# Calculated net spin moment per atom, Fermi velocity and degree of spin polarisation near the Fermi level of crystals that contain palladium

The data set covers 10 crystals that contain palladium. Their net spin moment per atom, Fermi velocity and degree of spin polarisation near the Fermi level are computed values, from PBEsol calculations run in FLEUR. Please note that the mean atomic mass is fixed by the formula alone and is not one of the calculated quantities.

| crystal | net moment per atom (μB) | mean Fermi velocity (×10⁵ m/s) | mean atomic mass (u) | degree of spin polarisation (%) |
|---|---|---|---|---|
| GdPd (Cmcm) | 3.59 | 4.30 | 131.84 | 11.58 |
| Mn3Pd (Cu3Au type) | 0.34 | 3.04 | 67.81 | 15.77 |
| FePd2Pt (Heusler) | 0.97 | 2.98 | 115.94 | 20.02 |
| NiPd (CsCl type) | 0.44 | 2.75 | 82.56 | 43.65 |
| NiPdPt (P3m1) | 0.45 | 3.02 | 120.06 | 57.10 |
| FeCo2Pd (Pmmm) | 1.58 | 2.94 | 70.03 | 65.84 |
| Co2PdPt (Pmmm) | 1.11 | 3.10 | 104.84 | 68.65 |
| CoPd (Pmma) | 1.13 | 2.75 | 82.68 | 75.29 |
| NiPd (Pmmn) | 0.52 | 2.33 | 82.56 | 78.04 |
| VPd3 (Cu3Au type) | 0.30 | 2.26 | 92.55 | 90.47 |

Sorting the table by Fermi velocity shows that the degree of spin polarisation near the Fermi level is mostly lower where the Fermi velocity is higher, though not in every case. One counter-example is Co2PdPt, whose Fermi velocity of 3.10 ×10⁵ m/s is higher than the 2.98 ×10⁵ m/s of FePd2Pt. Even so, its degree of spin polarisation near the Fermi level is higher, at 68.65 % compared with 20.02 %.

Taking only the 3 crystals that contain cobalt, the mean degree of spin polarisation near the Fermi level comes to 69.93 %. The other crystals give a mean of 45.23 %. For FePd2Pt and NiPdPt, the Fermi velocity is much the same, 2.98 ×10⁵ m/s as against 3.02 ×10⁵ m/s. The degree of spin polarisation near the Fermi level is not: 20.02 % for FePd2Pt and 57.10 % for NiPdPt. At 90.47 %, the degree of spin polarisation near the Fermi level of VPd3 is the highest in the table, whereas that of GdPd, at 11.58 %, is the lowest.